**Computed work function and mean nearest-neighbour distance for single layers**

Collected here are the work function and mean nearest-neighbour distance of 15 single layers. None of the values is taken from experiment, since each was obtained in a PBEsol calculation with CP2K.

```
crystal,work function (eV),mean nearest-neighbour distance (Å)
InSbTeSe2,5.55,2.82
HfWTe4,4.58,2.79
ZrTeSe,5.04,2.75
WMo3Te8,4.38,2.75
ReWTe4,4.33,2.71
Zr2Hf2Te4Se3S,5.05,2.70
NbSe2,4.91,2.60
GeSe2,5.62,2.58
ReTeSe,3.67,2.58
TiSe2,5.46,2.55
MoSe2,5.03,2.53
VSe2,4.99,2.47
Ge,4.50,2.37
TaIN,3.79,2.34
Nb2CO2,5.96,2.11
```

The values of mean nearest-neighbour distance give no useful indication of the work function within this set of crystals. For NbSe2 the mean nearest-neighbour distance is 2.60 Å and for ReTeSe it is 2.58 Å, so the two hardly differ, yet the work function amounts to 4.91 eV in the first case and 3.67 eV in the second. The mean nearest-neighbour distance spans a range from 2.11 Å for Nb2CO2 up to 2.82 Å for InSbTeSe2.